## Minimum direct gaps for a set of crystals that contain gallium

For this exercise we took 14 crystals that contain gallium and calculated their minimum direct gaps with AM05, using VASP 6.6.1. The results are in the table. The structures used here came from an earlier relaxation with r2SCAN. The mean atomic mass depended only on the formula, so it was not part of the calculated results.

| crystal | structure | mean atomic mass (u) | minimum direct gap (eV) |
|---|---|---|---|
| AlGa2SbAs2 | Cm | 73.01 | 0.5 |
| GaInAsP | Pmc2_1 | 72.61 | 0.5 |
| GaIn5P6 | P3m1 | 69.14 | 0.5 |
| Ga2HgS4 | I-4 | 66.90 | 1.6 |
| Ga3Fe | P4_2/mnm | 66.25 | 0.6 |
| GaInP2 | P3m1 | 61.62 | 0.6 |
| Ga3AsP2 | P-4m2 | 57.67 | 1.3 |
| GaInN2 | R3m | 53.14 | 0.2 |
| GaS | Pnnm | 50.89 | 2.1 |
| Ga2S3 | Cc | 47.13 | 1.8 |
| GaInCu2O4 | C2/m | 46.95 | 0.8 |
| GaInO3 | C2/m | 46.51 | 1.5 |
| TaNbGa2O8 | P2 | 45.11 | 3.3 |
| Sc2GaInO6 | R3 | 37.04 | 3.4 |

As a rule, a higher mean atomic mass went along with a smaller minimum direct gap in this table. The rule was a tendency, and it had exceptions. The trend did not hold for every pair. Ga2HgS4 had the higher mean atomic mass (66.90 u against 53.14 u), yet its minimum direct gap (1.6 eV) was larger than that of GaInN2 (0.2 eV). Among the crystals, 4 contain oxygen. Their mean minimum direct gap was 2.2 eV, while the others had a mean minimum direct gap of 1.0 eV. Looking down the minimum direct gap column, we found the largest value for Sc2GaInO6 (3.4 eV) and the smallest for GaInN2 (0.2 eV).